Computed volume per atom and density of crystals of three elements

For 17 crystals of three elements, the volume per atom and density were calculated at the PBE+D3 level in SIESTA. The results are tabulated below. No calculation was needed for the mean atomic mass, which followed from the formula.

| crystal | structure | volume per atom (Å³) | density (g/cm³) | mean atomic mass (u) |
|---|---|---|---|---|
| Mg2SiO4 | P-3m1 | 10.69 | 3.12 | 20.10 |
| LaAlO3 | R-3c | 11.00 | 6.46 | 42.78 |
| CaMgF4 | Pmn2_1 | 11.50 | 3.38 | 23.40 |
| GaIn3N4 | P-43m | 15.01 | 6.50 | 58.78 |
| Sr2CaF6 | Immm | 15.40 | 3.95 | 36.59 |
| RbClO3 | R3m | 17.16 | 3.27 | 33.78 |
| Zn3CdP8 | C222 | 19.55 | 3.94 | 46.36 |
| Mg4CBr4 | I4/mmm | 19.92 | 3.97 | 47.65 |
| Na3PS4 | P-42_1c | 21.00 | 2.26 | 28.52 |
| Ga2AsP | P3m1 | 22.30 | 4.57 | 61.34 |
| Mg2AsBr | R-3m | 22.92 | 3.68 | 50.86 |
| GaAlAs2 | P3m1 | 23.61 | 4.33 | 61.64 |
| CaCd2As2 | P-3m1 | 23.66 | 5.82 | 82.95 |
| Ga4Se3S | P3m1 | 24.68 | 4.61 | 68.48 |
| ZnCdSe2 | Pmc2_1 | 25.33 | 5.50 | 83.93 |
| BaSnS2 | P2_1/c | 29.59 | 4.49 | 80.04 |
| Mg2Zn3Te5 | R3m | 31.26 | 4.69 | 88.28 |

In most cases, the crystals with the higher density also showed the higher mean atomic mass. Against the tendency, LaAlO3 shows a higher density than GaAlAs2 (6.46 g/cm³ vs. 4.33 g/cm³), while its mean atomic mass is lower (42.78 u vs. 61.64 u). GaAlAs2 came out less dense than LaAlO3 despite heavier atoms. With density defined as mean atomic mass over volume per atom, this followed from its larger volume per atom, 23.61 Å³ compared with 11.00 Å³. GaIn3N4 came out with the highest density, 6.50 g/cm³. At the other end, Na3PS4 gave 2.26 g/cm³.